With LDA in Quantum ESPRESSO 7.5, the minimum direct gap and ionisation energy were calculated for 7 films that contain arsenic. The results are listed in the table.

```
crystal,crystal structure,film,minimum direct gap (eV),ionisation energy (eV)
GaInAsN(11-20),P3m1,7.1 Å,0.57,4.77
Ga2InAs3(100),Imm2,6.1 Å,0.71,5.14
In3As2P(010),Imm2,12.7 Å,0.72,5.10
In3SbAsP(100),Imm2,4.3 Å,0.94,4.91
Hg2AsI(11-20),R3m,6.7 Å,1.42,5.65
Ga2In2As3P(11-20),R3m,4.1 Å,1.72,5.45
Al3In2As3P2(11-20),R3m,4.0 Å,1.95,5.71
```

At the top of the range in minimum direct gap stands Al3In2As3P2(11-20), with 1.95 eV. At the bottom stands GaInAsN(11-20), with 0.57 eV. Crystals with a larger minimum direct gap mostly have a higher ionisation energy as well. This is a tendency, not a strict rule. Against this tendency, the ionisation energy of In3SbAsP(100) (4.91 eV) is lower than that of Ga2InAs3(100) (5.14 eV), although In3SbAsP(100) has a larger minimum direct gap (0.94 eV against 0.71 eV).